### Table of band gap and effective electron mass for crystals that contain bismuth

For 12 crystals that contain bismuth I have put together the band gap and effective electron mass below. None of these numbers are measured. They come from r2SCAN+rVV10 calculations run in VASP. For the crystal structures, a relaxation with another method, rev-vdW-DF2, was done first. The mean atomic mass column did not need any calculation, since it comes straight from the chemical formula.

```
crystal      structure  band gap (eV)  electron mass (mₑ)  mean atomic mass (u)
Ge2BiAsTe5        P3m1          0.305               0.105                118.57
Sn2BiSb3Te8         Pm          0.298               0.127                130.89
Ge2Bi2Te4S         R3m          0.630               0.226                122.85
Ca2Bi2Se5        P-3m1          1.102               0.237                 99.22
Sr2Bi2Se5        P-3m1          0.892               0.237                109.78
Ba2Bi2Se5        P-3m1          0.710               0.265                120.83
Bi2SeO2            R3m          1.448               0.363                105.79
TaPb2BiO6         Pmm2          1.560               0.541                 90.03
TaSn2BiO6         Pmm2          1.883               0.624                 72.33
Ba2TaBiO6         Pmm2          2.112               1.123                 76.06
Ca2TaBiO6         Pmm2          1.718               2.087                 56.61
Sr2TaBiO6         Pmm2          1.990               2.482                 66.12
```

On the whole, the effective electron mass goes up with the band gap: where the band gap is larger, the effective electron mass is mostly larger too. The tendency does not hold for Ca2Bi2Se5 and Ba2Bi2Se5. Although Ca2Bi2Se5 has a larger band gap (1.102 eV against 0.710 eV), its effective electron mass (0.237 mₑ) is smaller than that of Ba2Bi2Se5 (0.265 mₑ). Sr2TaBiO6 has the largest effective electron mass in the table, at 2.482 mₑ. The smallest effective electron mass belongs to Ge2BiAsTe5, at 0.105 mₑ. If you separate out the 5 crystals that contain tantalum, their mean effective electron mass is 1.371 mₑ, compared with 0.223 mₑ for the rest.